### Table of band gap and basal-plane lattice thermal conductivity at 300 K for crystals of three elements

Here are 11 crystals of three elements. The columns show band gap and basal-plane lattice thermal conductivity at 300 K. These are calculated values. The method is r2SCAN, and the program is VASP.

| crystal | structure | band gap (eV) | basal-plane lattice thermal conductivity at 300 K (W/(m K)) |
|---|---|---|---|
| LiBO2 | I-42d | 8.082 | 31.18 |
| MgSiO3 | R3c | 6.437 | 21.68 |
| Be2SeS | I-42d | 3.279 | 54.48 |
| MgZn2S3 | R3m | 2.976 | 16.39 |
| Na6SeS2 | I4/mmm | 2.898 | 3.85 |
| Sr2CaS3 | P-3m1 | 2.848 | 8.00 |
| Li2SnN2 | P-3m1 | 2.596 | 14.49 |
| Li2HfN2 | P-3m1 | 2.332 | 18.50 |
| Mg2ZnS3 | P-3m1 | 2.124 | 2.37 |
| RbMgSb | P4/nmm | 1.478 | 3.97 |
| LiZnSb | P6_3mc | 0.811 | 2.07 |

The band gap tends to follow the basal-plane lattice thermal conductivity at 300 K. Crystals whose basal-plane lattice thermal conductivity at 300 K is higher mostly have a band gap that is larger. An exception is Li2HfN2 compared with Na6SeS2. Its basal-plane lattice thermal conductivity at 300 K is higher: 18.50 W/(m K) versus 3.85 W/(m K). Its band gap is smaller: 2.332 eV versus 2.898 eV.